### Ionisation energy and electron affinity: calculated values for films that contain barium

Below are the ionisation energy and electron affinity of 13 films that contain barium. Each value was computed with PBE in CP2K 2026.2. Structural relaxation preceded the calculations and was done with PBEsol.

| crystal | crystal structure | film | ionisation energy (eV) | electron affinity (eV) |
|---|---|---|---|---|
| BaSr4O5(010) | Immm | 10.4 Å | 3.420 | 0.96 |
| BaHCl(100) | P4/nmm | 10.9 Å | 4.590 | 1.21 |
| Ba2SnO4(001) | – | 13 Å, Ba at the surface | 3.622 | 1.23 |
| BaSrI2F2(010) | P2_1/m | 6.8 Å | 5.574 | 1.51 |
| BaMgGe(100) | P4/nmm | 4.6 Å | 2.029 | 1.76 |
| BaNaP(10-10) | P-62m | 6.8 Å | 2.598 | 2.07 |
| BaTa2O6(100) | Pbam | 6.1 Å | 5.654 | 2.78 |
| BaZnAsF(100) | P4/nmm | 6.3 Å | 3.479 | 2.82 |
| BaLiBi(11-20) | P-6m2 | 12.1 Å | 2.946 | 2.85 |
| BaSrHgAs2(11-20) | P3m1 | 9.2 Å | 3.828 | 2.98 |
| BaAlSiH(11-20) | P3m1 | 8.6 Å | 3.793 | 3.31 |
| BaTiNi2Sb2(11-20) | R3m | 6.4 Å | 3.521 | 3.50 |
| BaTaSbO6(11-20) | P312 | 8.1 Å | 7.384 | 5.00 |

No crystal in the table exceeds the electron affinity of BaTaSbO6(11-20), which is 5.00 eV, and none falls below that of BaSr4O5(010), which is 0.96 eV. Here the electron affinity and the ionisation energy do not vary together in any recognizable way.